Below are the work function, surface energy and mean nearest-neighbour distance for 17 films with (11-20) faces. I obtained every value from PBEsol calculations run in the unnamed code.

```
crystal           crystal structure    film  work function (eV)  surface energy (J/m²)  mean nearest-neighbour distance (Å)
HfTiCN(11-20)                   R3m   6.3 Å               3.489                  3.345                                 2.03
NbN(11-20)                  WC type   5.9 Å               4.052                  3.167                                 2.10
VSi2(11-20)                  P6_222   9.8 Å               4.365                  2.514                                 2.45
ZrHf5(11-20)                  P-6m2   7.9 Å               3.209                  2.000                                 2.99
Al3Ni2(11-20)                 P-3m1   4.0 Å               4.618                  1.885                                 2.40
ZrSiC2(11-20)                  P3m1   5.0 Å               3.565                  1.767                                 1.95
CoAgO2(11-20)                  R-3m   4.3 Å               4.630                  1.591                                 1.88
LiOsO3(11-20)                  R-3c  10.2 Å               5.237                  1.429                                 1.87
LaYAl6(11-20)                 P-6m2  16.1 Å               3.688                  1.297                                 2.83
LaCoO3(11-20)                  R-3c   5.4 Å               4.529                  1.148                                 1.96
Si3C(11-20)                     R3m   9.9 Å               4.744                  0.973                                 2.00
SrZnGaPt(11-20)                 R3m   6.5 Å               2.923                  0.949                                 2.63
CuAuSn2(11-20)                P-6m2   4.2 Å               4.444                  0.813                                 2.57
ScCu2N2Cl(11-20)              P-6m2   6.3 Å               4.666                  0.639                                 1.99
SrLa(11-20)                 WC type   9.6 Å               2.641                  0.602                                 3.59
SnPb4Se5(11-20)                R-3m   6.4 Å               4.130                  0.546                                 2.81
Na2MnN2(11-20)                P-3m1   8.9 Å               2.045                 -0.301                                 2.00
```

I find the highest surface energy for HfTiCN(11-20), at 3.345 J/m², and the lowest surface energy for Na2MnN2(11-20), at -0.301 J/m². As far as these results go, there is no clear link between mean nearest-neighbour distance and surface energy. I compared HfTiCN(11-20) and Na2MnN2(11-20), whose mean nearest-neighbour distance is almost the same at 2.03 Å and 2.00 Å. Their surface energy, however, is clearly different, 3.345 J/m² for the first and -0.301 J/m² for the second.